Calculated bulk modulus and Young's modulus of crystals that contain bismuth

Here we have 16 crystals that contain bismuth. For each one, the bulk modulus and Young's modulus were calculated with SevenNet-0 in SevenNet.

```
crystal        structure  bulk modulus (GPa)  Young's modulus (GPa)
Sc2BiSbTe4Se2         Pm                  14                  18.11
Li3Al2Bi2           C2/m                  16                  14.66
Ba4BiSb             I4mm                  20                  22.70
BiSb3Te4Se2           Pm                  21                  15.32
CaYbMg4Bi4          C2/m                  28                  27.90
BaYbMg4Bi4          C2/m                  29                  29.37
Sr2NbBiO6           Amm2                  39                  28.90
CsRbBi2F8           P2/m                  40                  47.04
Al2In2BiAs3          R3m                  47                  42.43
NaFe4BiO8            R3m                  91                  73.49
LiBiO3              R-3c                  98                 131.30
V4Fe4BiSb3         P-43m                 113                  33.23
Ti3Nb3Bi2            R32                 115                  76.41
TaVBi2O8            P2/c                 122                  88.86
Nb6BiSb             Pm-3                 153                 139.66
AlRuBi2O6         P4/mmm                 193                 116.21
```

In the table, Nb6BiSb has the highest Young's modulus. That value is 139.66 GPa. At the other end sits Li3Al2Bi2, with 14.66 GPa. The Young's modulus and the bulk modulus tend to move together. A higher Young's modulus usually comes with a higher bulk modulus. There can be exceptions. Compare CsRbBi2F8 with V4Fe4BiSb3. The Young's modulus is 47.04 GPa for CsRbBi2F8 and 33.23 GPa for V4Fe4BiSb3. The bulk modulus is 40 GPa for CsRbBi2F8 and 113 GPa for V4Fe4BiSb3. So here the trend breaks, since the bulk modulus of CsRbBi2F8 is lower.